The table lists bulk modulus and band gap for 7 crystals that contain tellurium, calculated with r2SCAN in the unnamed plane-wave code. The mean atomic mass is not a calculated result but follows from the formula.

| crystal | bulk modulus (GPa) | mean atomic mass (u) | band gap (eV) |
|---|---|---|---|
| ZrTeSe (P4/nmm) | 59 | 99.27 | 0.46 |
| LaTe (rock salt) | 58 | 133.25 | 0.00 |
| BiTe (R-3m) | 45 | 168.29 | 0.00 |
| TeO2 (P4_12_12) | 40 | 53.20 | 3.45 |
| Li2Te (antifluorite) | 28 | 47.16 | 4.09 |
| TeO2 (Pbca) | 25 | 53.20 | 2.70 |
| K2Te (antifluorite) | 14 | 68.60 | 2.59 |

Crystals with a higher mean atomic mass tend to have a smaller band gap.